### Table of mean nearest-neighbour distance, Fermi velocity and density of states near the Fermi level for crystals of three elements

Below are 19 crystals of three elements with their mean nearest-neighbour distance, Fermi velocity and density of states near the Fermi level. The values come from calculations with OFR2, run in VASP 6.6.1. The mean atomic mass comes from the chemical formula, not from the calculations.

```
crystal,structure,mean nearest-neighbour distance (Å),mean atomic mass (u),mean Fermi velocity (×10⁵ m/s),DOS within 0.2 eV of the Fermi level (states/eV per atom)
InCuSn,half-Heusler,2.733,99.0,11.26,0.36
InAuSn,half-Heusler,2.855,143.5,10.71,0.33
Li2AlPt,F-43m,2.602,59.0,8.62,0.34
Li2AlPd,F-43m,2.622,36.8,8.52,0.37
MnPt2Sn,Heusler,2.761,141.0,7.23,0.47
LuPd2Sn,Heusler,2.870,126.6,5.81,0.43
Hf2AlC,R-3m,2.435,99.0,5.59,0.28
NiTeSe,P3m1,2.463,88.4,5.20,0.47
ScPd2Sn,Heusler,2.817,94.1,5.12,0.47
MnCo2Pb,Heusler,2.605,95.0,5.09,0.40
BaNiCu2,R3m,2.542,80.8,4.78,0.56
BaZn2Ni,R3m,2.620,81.7,4.56,0.64
Ti2AlC,R-3m,2.296,33.7,4.17,0.36
ZrHf2N,Cmmm,2.224,115.6,4.00,0.44
Hf2NbN,Cmmm,2.188,116.0,3.71,0.49
TiPd2Sn,Heusler,2.766,94.9,3.60,0.60
ZrTi2N,Cmmm,2.113,50.2,3.60,0.45
Hf2TiN,Cmmm,2.169,104.7,3.07,0.62
ZrTi2C,Cmmm,2.153,49.7,2.83,0.84
```

Most pairs of crystals follow one pattern. The one with the higher density of states near the Fermi level has the lower Fermi velocity. Compare MnPt2Sn and Ti2AlC. The density of states near the Fermi level is higher for MnPt2Sn (0.47 states/eV per atom) than for Ti2AlC (0.36 states/eV per atom). The Fermi velocity is higher for MnPt2Sn (7.23 ×10⁵ m/s) than for Ti2AlC (4.17 ×10⁵ m/s). BaNiCu2 and ZrTi2N likewise do not follow the tendency. With 0.56 states/eV per atom, the density of states near the Fermi level of BaNiCu2 is higher than the 0.45 states/eV per atom of ZrTi2N. Its Fermi velocity of 4.78 ×10⁵ m/s is nonetheless higher than 3.60 ×10⁵ m/s. Of these crystals, InCuSn has the highest Fermi velocity, at 11.26 ×10⁵ m/s. ZrTi2C has the lowest Fermi velocity, at 2.83 ×10⁵ m/s. The table can be split by whether the crystals contain titanium. The 5 that do have a mean Fermi velocity of 3.45 ×10⁵ m/s. The others have a mean of 6.44 ×10⁵ m/s.